Longitudinal speed of sound, volume per atom and shear modulus for crystals that contain indium: calculated values

Listed below are 10 crystals that contain indium with their longitudinal speed of sound, volume per atom and shear modulus. All values were calculated with PET-MAD-S 1.6+D3(BJ) in UPET.

<table>
<tr><th>crystal</th><th>structure</th><th>longitudinal speed of sound (km/s)</th><th>volume per atom (Å³)</th><th>shear modulus (GPa)</th></tr>
<tr><td>AlGaIn2S6</td><td>R3</td><td>5.58</td><td>19.657</td><td>33</td></tr>
<tr><td>YIn2N3</td><td>P-3m1</td><td>6.33</td><td>13.026</td><td>100</td></tr>
<tr><td>In4SeS3</td><td>Pm</td><td>3.40</td><td>24.539</td><td>21</td></tr>
<tr><td>AlIn4Sb5</td><td>R3m</td><td>3.72</td><td>33.288</td><td>22</td></tr>
<tr><td>Y3AlGa3InN8</td><td>Pm</td><td>6.18</td><td>14.057</td><td>47</td></tr>
<tr><td>AlInAsP</td><td>Pmm2</td><td>5.16</td><td>23.874</td><td>34</td></tr>
<tr><td>Y2Sc3In2N7</td><td>Imm2</td><td>7.50</td><td>12.540</td><td>118</td></tr>
<tr><td>AlGaInP3</td><td>P3m1</td><td>5.82</td><td>21.791</td><td>41</td></tr>
<tr><td>Ga6In6Sb9AsP2</td><td>P1</td><td>3.97</td><td>29.204</td><td>27</td></tr>
<tr><td>Sc5In2N7</td><td>C2/m</td><td>8.19</td><td>11.528</td><td>137</td></tr>
</table>

A tendency can be seen for the longitudinal speed of sound to be lower where the volume per atom is larger. Against this tendency, AlIn4Sb5 has a larger volume per atom than In4SeS3 (33.288 Å³ against 24.539 Å³) and still a higher longitudinal speed of sound (3.72 km/s against 3.40 km/s). Of all crystals listed, AlIn4Sb5 has the largest volume per atom, at 33.288 Å³, and Sc5In2N7 the smallest, at 11.528 Å³.

Calculations of this kind do not show whether all of these crystals can be made, and some of them exist only on paper.